Crystals of three elements: minimum direct gap and effective electron mass

For 11 crystals of three elements we computed the minimum direct gap and effective electron mass at the LAK level in VASP 6.6.1. The results are given in the following table. The mean atomic mass in the table comes straight from the formula, not from the calculations.

```
crystal,minimum direct gap (eV),electron mass (mₑ),mean atomic mass (u)
AlCuO2 (R-3m),3.1,0.71,30.6
YScO3 (P3m1),4.6,1.01,36.4
Al2InP3 (P3m1),2.8,0.37,43.6
HfSiO4 (R-3m),2.3,0.89,45.1
GaAgO2 (R-3m),2.3,0.34,52.4
AlIn3N4 (P-43m),1.1,0.12,53.4
LuScO3 (P3m1),4.5,1.06,53.6
Li2IBr (P4/mmm),5.4,0.39,55.2
MgZnSe2 (R3m),2.5,0.18,61.9
Al2SbAs (R3m),1.0,0.14,62.7
TaRuAs (half-Heusler),1.3,0.22,119.0
```

- There is a tendency for a larger effective electron mass to come with a larger minimum direct gap, with some exceptions.
- For HfSiO4 against Al2InP3 it works the other way: the larger effective electron mass belongs to HfSiO4 (0.89 mₑ against 0.37 mₑ), but the minimum direct gap of HfSiO4 is smaller (2.3 eV against 2.8 eV).
- If we take only the 5 crystals that contain oxygen, the mean effective electron mass is 0.80 mₑ. For the rest it is 0.24 mₑ.